For 7 crystals that contain chlorine, the density and minimum optical phonon frequency listed here were calculated with rev-vdW-DF2, using VASP 6.6.1.

| crystal | density (g/cm³) | min. optical phonon at Γ (cm⁻¹) |
|---|---|---|
| BiSCl (P6_3mc) | 5.463 | 19 |
| BiTeCl (P6_3mc) | 6.239 | 20 |
| In2BrCl (Amm2) | 4.653 | 21 |
| SnPbCl4 (R-3m) | 4.311 | 21 |
| PbCl2 (P6_3mc) | 5.075 | 25 |
| Hg2ICl (I4mm) | 7.319 | 31 |
| CdPbCl4 (P2/m) | 4.608 | 35 |

The density ranges from 4.311 g/cm³ for SnPbCl4 to 7.319 g/cm³ for Hg2ICl. Within this set, knowing the minimum optical phonon frequency gives no clear indication of the density. Splitting the table, the 3 crystals that contain lead average 4.665 g/cm³ in density, and the rest 5.918 g/cm³.